We ran MS2 calculations in GPAW 26.7.0 for 9 sheets that contain selenium, and the table gives their minimum direct gap, ionisation energy and electron affinity. The geometries were taken from an earlier relaxation with PBE+D3(BJ).

| crystal | form | minimum direct gap (eV) | ionisation energy (eV) | electron affinity (eV) |
|---|---|---|---|---|
| Ga3Te2Se | single layer | 1.7 | 5.323 | 3.61 |
| InSe | 3 layers | 1.1 | 5.664 | 4.55 |
| HfSe2 | 2 layers | 1.6 | 5.701 | 5.12 |
| GeSnSe4 | single layer | 0.5 | 5.912 | 5.51 |
| WSeS | 4 layers | 1.8 | 4.592 | 3.65 |
| MoSe2 | 3 layers | 1.5 | 5.186 | 4.15 |
| HfSeS | 4 layers | 0.8 | 5.968 | 5.34 |
| PtSe2 | 2 layers | 0.9 | 4.976 | 4.61 |
| ScBi2SbTe4Se2 | 2 layers | 1.1 | 5.293 | 4.51 |

For the ionisation energy, the two ends of the table are WSeS at 4.592 eV and HfSeS at 5.968 eV. In most pairs, the crystal with the larger electron affinity also has the higher ionisation energy. An exception appears with PtSe2 (electron affinity 4.61 eV, ionisation energy 4.976 eV) and Ga3Te2Se (electron affinity 3.61 eV, ionisation energy 5.323 eV): the crystal with the larger electron affinity, PtSe2, has the lower ionisation energy.